Crystals that contain arsenic: bulk modulus and volume per atom

Below are calculated bulk modulus and volume per atom for 9 crystals that contain arsenic. The values come from PBE calculations run in GPAW 26.7.0.

```
crystal,structure,bulk modulus (GPa),volume per atom (Å³)
AlIn3As4,P-43m,49,27.8
Ga4SbAs3,P-43m,57,25.5
In3Sb2As,I-4m2,41,33.9
Ca6SbAsN2,Fm-3m,59,22.5
GaInSbAs,P3m1,48,29.7
AlBSbAs,P3m1,77,21.1
In3SbAsP,P3m1,45,30.5
Na3AsSe4,P-42_1c,19,25.8
In4SbAsP2,P-42m,51,29.4
```

A larger volume per atom mostly goes with a lower bulk modulus. GaInSbAs and Na3AsSe4 do not follow this: GaInSbAs has the larger volume per atom (29.7 Å³ against 25.8 Å³), but its bulk modulus is higher (48 GPa against 19 GPa).